For 9 crystals of space group Fm-3m that contain sulfur, the lattice parameter a and maximum zone-centre phonon frequency without LO shift were calculated with PBEsol, using VASP, and are collected in the table that follows.

```
crystal    a (Å)  max. phonon at Γ, no LO shift (cm⁻¹)
Ba2ZnWS6    9.58                                 447.6
Ba2TaBiS6  10.14                                 446.0
Ba2MgSO6    7.77                                 678.6
Ba2HfTiS6   9.71                                 451.8
Sr2MgSO6    7.51                                 770.5
Ca2MgSO6    7.33                                 848.6
AlPb2PS6    9.22                                 375.2
Ba2SrSO6    8.14                                 742.0
YPb2PS6     9.54                                 423.1
```

In most cases, the crystals whose maximum zone-centre phonon frequency without LO shift is higher are those whose lattice parameter a is smaller. Consider, as a counterexample, Ba2HfTiS6 and AlPb2PS6. The maximum zone-centre phonon frequency without LO shift is 451.8 cm⁻¹ for Ba2HfTiS6 and 375.2 cm⁻¹ for AlPb2PS6, whereas the lattice parameter a is 9.71 Å and 9.22 Å, so the lattice parameter a of Ba2HfTiS6 is larger despite its higher maximum zone-centre phonon frequency without LO shift. Of the crystals in the table, Ca2MgSO6 has the highest maximum zone-centre phonon frequency without LO shift, at 848.6 cm⁻¹, and AlPb2PS6 the lowest, at 375.2 cm⁻¹. The maximum zone-centre phonon frequency without LO shift decreases steadily along Ca2MgSO6 848.6 cm⁻¹, Sr2MgSO6 770.5 cm⁻¹, Ba2MgSO6 678.6 cm⁻¹, where one element is replaced by the next one down its group.